Using MACE with MACE-MPA-0, we computed the transverse speed of sound, elastic constant C33 and density of 15 crystals that contain titanium. The table summarizes the results.

```
crystal        structure  transverse speed of sound (km/s)  C33 (GPa)  density (g/cm³)
TiTa2Co8Mo          P3m1                               2.6     306.83           10.793
TiAl2RuW            I4mm                               3.2     346.02            8.581
TiAlWC            P6_3mc                               3.8     346.98            8.404
TiNb4CN4            P3m1                               4.0     638.35            7.452
Ti3Fe3Sn2          P-6m2                               1.9     154.16            7.029
PbTiO3              P4mm                               2.4      73.02            6.973
Ti2MnAl2FeCu2      P-4m2                               3.2     167.44            6.092
Ba2LaTi3O8        P4/mmm                               3.5     172.73            5.945
TiInO3               R3c                               2.9     183.05            5.915
TiVCN               P4mm                               5.4     445.01            5.522
Sr3Ti2NbO9        P4/mmm                               4.3     313.20            5.165
Ti5C2N3             R-3m                               6.2     504.99            5.157
LaYTi2O6           P-3m1                               3.0     236.07            5.140
TiAlO3               R3c                               4.4     260.83            4.241
TiAl3O6               R3                               5.2     327.01            4.071
```

Of all entries, TiNb4CN4 has the highest elastic constant C33, at 638.35 GPa, and PbTiO3 the lowest, at 73.02 GPa. Broadly, a higher transverse speed of sound goes with a higher elastic constant C33 in this set. Compare Ba2LaTi3O8 and TiTa2Co8Mo: Ba2LaTi3O8 has the higher transverse speed of sound, 3.5 km/s against 2.6 km/s, yet its elastic constant C33 of 172.73 GPa is lower than the 306.83 GPa found for TiTa2Co8Mo. The 3 crystals that contain nitrogen have a mean elastic constant C33 of 529.45 GPa, the others 240.61 GPa.